Using r2SCAN in the unnamed code, we calculated the lattice parameter b and lattice parameter c of 6 crystals of space group Fmm2 that contain oxygen, and the results are listed below. The mean atomic mass is not a calculated result. It follows directly from the formula.

| crystal | b (Å) | c (Å) | mean atomic mass (u) |
|---|---|---|---|
| Ba2CaTi4PbO12 | 11.26 | 11.38 | 45.27 |
| Ca2Zr2S3O3 | 10.32 | 7.98 | 40.68 |
| Ca2Ti2S3O3 | 9.95 | 7.92 | 32.01 |
| Ca2Ti2SO5 | 8.57 | 9.20 | 28.79 |
| Ca2Ti2S5O | 9.73 | 9.18 | 35.22 |
| Ca2Hf2S3O3 | 10.21 | 7.92 | 58.13 |

On the whole, lattice parameter b and mean atomic mass go together here: where the lattice parameter b is larger, the mean atomic mass is usually higher too. Counterexample: Ba2CaTi4PbO12, lattice parameter b 11.26 Å, mean atomic mass 45.27 u, against Ca2Hf2S3O3, lattice parameter b 10.21 Å, mean atomic mass 58.13 u. The lattice parameter b is larger for Ba2CaTi4PbO12, the mean atomic mass lower. The table spans lattice parameter b values from 8.57 Å for Ca2Ti2SO5 up to 11.26 Å for Ba2CaTi4PbO12.